# The band gaps of crystals that contain sulfur

For 9 crystals that contain sulfur we tabulate the band gaps. These are computed results, obtained with PW91 using Quantum ESPRESSO. Before these calculations, the structures were relaxed using PBE+D3(BJ), which is not the method used for the values here. We include the mean atomic mass for comparison, but it is derived from the formula rather than from the calculations. Keep in mind that PW91 usually underestimates band gaps compared with measurement.

| crystal | structure | band gap (eV) | mean atomic mass (u) |
|---|---|---|---|
| WMoSe2S2 | P3m1 | 0.616 | 83.64 |
| Ta2WS6 | Cm | 0.000 | 82.01 |
| HfSnS4 | C2/m | 0.000 | 70.91 |
| In2SeS | P-3m1 | 0.525 | 85.17 |
| In2SeS | P6_3mc | 0.543 | 85.17 |
| WS2 | Pmn2_1 | 0.000 | 82.65 |
| Ga2SeS | P-3m1 | 1.172 | 62.62 |
| Al2SeS | P-3m1 | 1.219 | 41.25 |
| VSeS | P6_3mc | 0.000 | 53.99 |

The series Al2SeS 1.219 eV, Ga2SeS 1.172 eV, In2SeS (P-3m1) 0.525 eV replaces one element by the next one down its group, and the band gap drops each time. Sorting the crystals by mean atomic mass does not bring any clear order to the band gap.

With mean atomic masses of 83.64 u and 82.01 u, WMoSe2S2 and Ta2WS6 are close in this respect, yet the band gap is 0.616 eV for the one and 0.000 eV for the other. The 6 crystals that contain selenium have a mean band gap of 0.679 eV, the others a mean of 0.000 eV.